### Table: density and volume per atom of crystals that contain lanthanum

The table below lists the density and volume per atom of 15 crystals that contain lanthanum, all calculated with PBEsol in GPAW.

```json
[
  {"crystal": "La2AsN (P4/mmm)", "density (g/cm³)": 6.390, "volume per atom (Å³)": 23.8},
  {"crystal": "LaCrTeO6 (P-31c)", "density (g/cm³)": 5.784, "volume per atom (Å³)": 13.2},
  {"crystal": "LaYRh2As2 (Imm2)", "density (g/cm³)": 7.870, "volume per atom (Å³)": 20.5},
  {"crystal": "La3TiAl2O9 (Cmmm)", "density (g/cm³)": 6.530, "volume per atom (Å³)": 11.2},
  {"crystal": "Ba3LaAs2 (Immm)", "density (g/cm³)": 5.709, "volume per atom (Å³)": 34.0},
  {"crystal": "LaCrGe3 (P6_3/mmc)", "density (g/cm³)": 7.375, "volume per atom (Å³)": 18.4},
  {"crystal": "LaAuSb2 (P4/nmm)", "density (g/cm³)": 9.507, "volume per atom (Å³)": 25.3},
  {"crystal": "CaLa2CrO6 (R-3)", "density (g/cm³)": 5.985, "volume per atom (Å³)": 12.9},
  {"crystal": "NaLaCu10 (P6/mmm)", "density (g/cm³)": 7.497, "volume per atom (Å³)": 14.7},
  {"crystal": "CsLaCdN2 (Cmc2_1)", "density (g/cm³)": 6.585, "volume per atom (Å³)": 20.8},
  {"crystal": "LaRu4As12 (Im-3)", "density (g/cm³)": 7.802, "volume per atom (Å³)": 18.1},
  {"crystal": "La2Ru6Si3Ge (P-6m2)", "density (g/cm³)": 8.693, "volume per atom (Å³)": 16.6},
  {"crystal": "La2TiBiO6 (R3)", "density (g/cm³)": 6.672, "volume per atom (Å³)": 15.7},
  {"crystal": "LaBi2ClO4 (P4/mmm)", "density (g/cm³)": 7.830, "volume per atom (Å³)": 17.4},
  {"crystal": "La2Al3Ga3Pd4 (P6/mmm)", "density (g/cm³)": 7.583, "volume per atom (Å³)": 18.1}
]
```

In this table, knowing the density of a crystal said little about its volume per atom. To get density in g/cm³, the mean atomic mass (in u) was divided by the volume per atom (in Å³) and the result multiplied by 1.6605.